The table gives the effective electron mass and band gap calculated for 8 crystals of four elements. The calculations were performed with the unnamed code at the r2SCAN level. Prior to these calculations, all structures were relaxed at the PBE+D3(BJ) level. Whether all of these crystals can actually be prepared is not shown by calculations of this type, and some of them exist only as theoretical structures.

```
crystal            electron mass (mₑ)  band gap (eV)
W3MoS6O2 (Cm)                   0.907           0.93
CdHgH3F (Amm2)                  0.331           1.59
W3MoS4O4 (Cm)                   0.638           0.85
W3MoS2O6 (Cm)                   0.739           0.93
YPbPI2 (P-6m2)                  1.050           0.78
LiBiSO (P4/nmm)                 0.282           1.97
ZnHgH3F (Amm2)                  0.361           1.84
TiSn2Se3S3 (P3m1)               0.807           0.46
```

Crystals with a larger effective electron mass tend to have a smaller band gap. This tendency does not hold for W3MoS6O2 and W3MoS4O4. Although W3MoS6O2 has the larger effective electron mass of the two (0.907 mₑ against 0.638 mₑ), its band gap, 0.93 eV, is larger than that of W3MoS4O4, 0.85 eV.